Crystals that contain chromium: volume per atom, density and density of states near the Fermi level

Calculations with RPBE in VASP gave the volume per atom, density and density of states near the Fermi level of 6 crystals that contain chromium, which are collected in the table.

| crystal | structure | volume per atom (Å³) | density (g/cm³) | DOS within 0.2 eV of the Fermi level (states/eV per atom) |
|---|---|---|---|---|
| CrN | rock salt | 9.2 | 5.93 | 0.960 |
| CrN | NiAs type | 8.3 | 6.63 | 0.775 |
| Cr2GaCo | Heusler | 13.2 | 7.34 | 1.216 |
| ZrHfCrN3 | P3m1 | 11.1 | 9.10 | 0.341 |
| TaCrN2 | Pmm2 | 9.8 | 11.04 | 0.465 |
| CrW7 | C2/m | 15.7 | 17.75 | 0.521 |

Of all entries, CrW7 has the highest density (17.75 g/cm³) and CrN (rock salt) the lowest (5.93 g/cm³). In general, the density is higher where the volume per atom is larger. Cr2GaCo and TaCrN2 do not follow the tendency. The volume per atom is 13.2 Å³ for Cr2GaCo and 9.8 Å³ for TaCrN2, so larger for Cr2GaCo, while the density of Cr2GaCo (7.34 g/cm³) is lower than that of TaCrN2 (11.04 g/cm³). Density is the mean atomic mass divided by the volume per atom. With the mass in u and the volume in Å³, multiplying by 1.6605 gives the density in g/cm³.

Densities from RPBE are usually slightly low, because the volumes come out slightly larger than measured.